We calculated the maximum atomic spin moment, density of states near the Fermi level and defect formation energy of 9 cobalt vacancies with PBEsol, using VASP, and collected the results in the table.

| crystal | crystal structure | defect | max. spin moment of an atom (μB) | DOS within 0.4 eV of the Fermi level (states/eV per atom) | defect formation energy (eV) |
|---|---|---|---|---|---|
| Al2CoAg | P4/mmm | Co vacancy, cell of 31 atoms | 0.457 | 0.37 | 0.980 |
| Fe2Co3Cu3 | P4mm | Co vacancy (next to 4 Co, 4 Cu and 4 Fe), cell of 31 atoms | 2.654 | 0.84 | 1.633 |
| Fe6Co3Ni2Pd | Cmmm | Co vacancy (next to 8 Fe, 3 Ni and 1 Pd), cell of 23 atoms | 2.671 | 1.04 | 1.881 |
| CoAu3 | Cu3Au type | Co vacancy, cell of 31 atoms | 1.893 | 1.06 | -0.639 |
| CoAg | R-3m | Co vacancy, cell of 31 atoms | 1.783 | 1.12 | 0.622 |
| FeCo2Pt | Pmmm | Co vacancy, cell of 31 atoms | 2.731 | 1.14 | 1.667 |
| Co | fcc | Co vacancy, cell of 26 atoms | 1.690 | 1.15 | 2.010 |
| Co5Ni4 | I4/mmm | Co vacancy (next to 6 Co and 6 Ni), cell of 26 atoms | 1.729 | 1.16 | 1.944 |
| Co3Ir | P-6m2 | Co vacancy (next to 12 Co), cell of 35 atoms | 1.712 | 1.22 | 2.343 |

The highest density of states near the Fermi level in the table belongs to the Co vacancy in Co3Ir (1.22 states/eV per atom), the lowest to the Co vacancy in Al2CoAg (0.37 states/eV per atom). There is a clear tendency in the table. Crystals whose density of states near the Fermi level is higher usually have a defect formation energy that is higher. One pair that goes against it is the Co vacancy in CoAu3 (density of states near the Fermi level 1.06 states/eV per atom, defect formation energy -0.639 eV) and the Co vacancy in Al2CoAg (density of states near the Fermi level 0.37 states/eV per atom, defect formation energy 0.980 eV). The Co vacancy in CoAu3 has the higher density of states near the Fermi level, yet its defect formation energy is lower. The defect energies are for neutral defects, with atoms exchanged with the pure elements.